Computed degree of spin polarisation near the Fermi level and net spin moment per atom for crystals of space group R-3m

We calculated the degree of spin polarisation near the Fermi level and net spin moment per atom of 6 crystals of space group R-3m with PBEsol in the unnamed code. The table collects the results. The calculations use structures previously relaxed with PBE. The column of mean atomic mass comes from the formula, not from the calculations.

| crystal | mean atomic mass (u) | degree of spin polarisation (%) | net moment per atom (μB) |
|---|---|---|---|
| Fe4Co3 | 57.2 | 56.00 | 2.1 |
| Fe4Pd3 | 77.5 | 68.68 | 1.8 |
| Fe4Ni3 | 57.1 | 56.55 | 1.7 |
| Co3Ir | 92.3 | 37.46 | 1.4 |
| Ni3Ir | 92.1 | 41.75 | 0.6 |
| Ni2Cu5 | 62.2 | 16.57 | 0.1 |

The degree of spin polarisation near the Fermi level ranges from 16.57 % for Ni2Cu5 to 68.68 % for Fe4Pd3. The crystals with a larger net spin moment per atom mostly also have a higher degree of spin polarisation near the Fermi level. Against this tendency, Fe4Co3 has a larger net spin moment per atom than Fe4Pd3 (2.1 μB and 1.8 μB) and still a lower degree of spin polarisation near the Fermi level (56.00 % and 68.68 %). The mean degree of spin polarisation near the Fermi level is 60.41 % for the 3 crystals that contain iron and 31.93 % for the others.